For 16 crystals of space group P2_1/c we calculated the mean nearest-neighbour distance and density with PBE in VASP 6.6.1, and the table collects the results. Keep in mind that the mean atomic mass comes from the formula, not from the calculations.

```
crystal,mean atomic mass (u),mean nearest-neighbour distance (Å),density (g/cm³)
La2Te2BrCl,108.1,3.14,6.03
Ca2ZrHfTe6,111.5,2.94,5.92
Ag2Te,114.4,2.88,8.10
BaPbS2,102.2,2.88,5.38
HfSe2,112.1,2.66,7.89
CdNiSb4,109.7,2.63,7.33
HfS2,80.9,2.53,6.60
CuAgS2,58.9,2.32,4.96
SiPSe3,59.2,2.29,3.65
Ca3WO6,40.0,2.06,5.02
TiWO4,49.3,1.99,7.34
WMoO4,57.3,1.98,8.47
CdGeN2,53.3,1.97,6.10
TiSiO4,23.3,1.81,4.16
GeSe2O6,36.3,1.76,4.05
KAs2HO6,28.6,1.70,3.33
```

The mean atomic mass and the mean nearest-neighbour distance mostly go up together here. Where the mean atomic mass is higher, the mean nearest-neighbour distance is usually larger too. HfSe2 and La2Te2BrCl go against the trend. HfSe2 has the higher mean atomic mass of the two (112.1 u versus 108.1 u), but its mean nearest-neighbour distance of 2.66 Å is smaller than the 3.14 Å we get for La2Te2BrCl. Comparing CdNiSb4 with BaPbS2 likewise goes against the trend. With 109.7 u, CdNiSb4 has a higher mean atomic mass than BaPbS2 at 102.2 u, but CdNiSb4 ends up with a mean nearest-neighbour distance of 2.63 Å, which is smaller than the 2.88 Å we get for BaPbS2. The mean nearest-neighbour distance is largest for La2Te2BrCl (3.14 Å) and smallest for KAs2HO6 (1.70 Å).